Calculated transverse speed of sound, formation energy and elastic constant C11 of crystals that contain gallium

Listed below are 11 crystals that contain gallium with their transverse speed of sound, formation energy and elastic constant C11, as computed with LDA in SIESTA.

| crystal | structure | transverse speed of sound (km/s) | formation energy (eV/atom) | C11 (GPa) |
|---|---|---|---|---|
| YSc2GaN4 | P4/mmm | 5.0 | -1.90 | 374 |
| GaInN2 | P3m1 | 3.3 | -0.56 | 252 |
| LiGa | Fd-3m | 2.8 | -0.39 | 77 |
| LiGa2Ni | Heusler | 2.8 | -0.42 | 144 |
| Ga2InAs2P | P3m1 | 2.7 | -0.26 | 127 |
| Ga2SbAs | P-4m2 | 2.6 | -0.20 | 116 |
| AlGaSe3 | R-3 | 2.4 | -0.68 | 135 |
| GaInSb2 | P3m1 | 2.1 | -0.08 | 85 |
| Ga2TeS | R-3m | 2.0 | -0.36 | 102 |
| GaInBiAs | R3m | 1.9 | -0.09 | 88 |
| AlGaAu | half-Heusler | 1.8 | -0.33 | 132 |

Of the crystals listed, YSc2GaN4 has the highest elastic constant C11 (374 GPa) and LiGa the lowest (77 GPa). The formation energy tends to fall as the elastic constant C11 rises across the table. Although Ga2SbAs has a higher elastic constant C11 than LiGa (116 GPa and 77 GPa), its formation energy of -0.20 eV/atom is higher than the -0.39 eV/atom of LiGa.